# Poisson's ratio and formation energy of crystals that contain tellurium, as calculated

Each row is one of 10 crystals that contain tellurium, and the columns give the Poisson's ratio and formation energy. The numbers are calculated, using PET-OMAD-S+D3(BJ) as implemented in UPET.

```
crystal       structure  Poisson's ratio  formation energy (eV/atom)
Zn2Cd2Te3Se          C2             0.35                       -0.35
Al2Ga2Te2SeS       P3m1             0.27                       -0.38
MgZn2CdTe4           Pm             0.34                       -0.39
Al3GaTe2SeS        P3m1             0.29                       -0.44
Cd3TeSeS           Pmm2             0.38                       -0.46
WMoTe2SeS        Pmn2_1             0.26                       -0.48
Zn5Te2Se2S         Imm2             0.32                       -0.51
WMoTe2S2             Cm             0.26                       -0.57
W2TeS3           Pmn2_1             0.24                       -0.76
Mg2Cd2TeS3          R3m             0.37                       -0.94
```

Of all the crystals here, Zn2Cd2Te3Se has the highest formation energy, at -0.35 eV/atom, and Mg2Cd2TeS3 has the lowest, at -0.94 eV/atom. If you look for a relation between the formation energy and the Poisson's ratio here, you won't find a clear one. The 6 crystals that contain selenium have a mean formation energy of -0.44 eV/atom. For the rest, the mean is -0.67 eV/atom.